**Formation energy and mean nearest-neighbour distance across crystals that contain tantalum**

For 17 crystals that contain tantalum we calculated the formation energy and mean nearest-neighbour distance with PBEsol in VASP, and the table collects those values. The mean atomic mass isn't something we calculated. It follows directly from the formula.

```
crystal     structure  formation energy (eV/atom)  mean atomic mass (u)  mean nearest-neighbour distance (Å)
ZrTa2          I4/mmm                      0.0873                151.04                                2.844
TaAl2Rh        P4/mmm                     -0.4596                 84.46                                2.751
TaMo2            Fmmm                     -0.0883                124.28                                2.701
TaAl2Cu         I-4m2                     -0.0956                 74.61                                2.644
TiTaAl3Co3       Pmm2                     -0.2233                 60.82                                2.560
TaNb3P4            Cm                     -1.0845                 72.95                                2.515
Ta2P3            Pnma                     -0.6454                 90.96                                2.512
TiTa3Co8         P3m1                     -0.2773                 88.52                                2.456
Zr2TaC3        I4/mmm                     -0.8601                 66.57                                2.253
Ta3CN2            R32                     -1.0211                 97.15                                2.226
HfTa2Nb2N5       R-3m                     -1.3166                 79.62                                2.191
Ta2NbW2C5        R-3m                     -0.3199                 88.25                                2.189
Ta2NbVC3          R3m                     -0.6214                 77.40                                2.141
ScTaPb2O6        Imm2                     -2.4566                 73.63                                2.064
Ta3NbV2N3          P1                     -1.0484                 86.63                                2.062
NaLiTa2O6         R32                     -2.7331                 48.78                                2.021
Ti2TaIrO8        Pmmm                     -2.4902                 49.74                                1.970
```

The mean nearest-neighbour distance spans from 1.970 Å for Ti2TaIrO8 up to 2.844 Å for ZrTa2. Now compare mean nearest-neighbour distance with formation energy: crystals with a larger mean nearest-neighbour distance mostly have a higher formation energy too. Not every crystal fits, though. TaNb3P4 has a mean nearest-neighbour distance of 2.515 Å against 2.189 Å for Ta2NbW2C5, but its formation energy, at -1.0845 eV/atom, is lower than the -0.3199 eV/atom of Ta2NbW2C5. Going by the trend, TaAl2Rh has the larger mean nearest-neighbour distance, 2.751 Å against 2.560 Å for TiTaAl3Co3, so one would expect the usual ordering in formation energy. It does not hold here either, since -0.4596 eV/atom for TaAl2Rh is lower than -0.2233 eV/atom for TiTaAl3Co3. If you look at ScTaPb2O6 and Ta3NbV2N3, the mean nearest-neighbour distance is close, 2.064 Å versus 2.062 Å, but the formation energy is -2.4566 eV/atom versus -1.0484 eV/atom, which is a clear difference.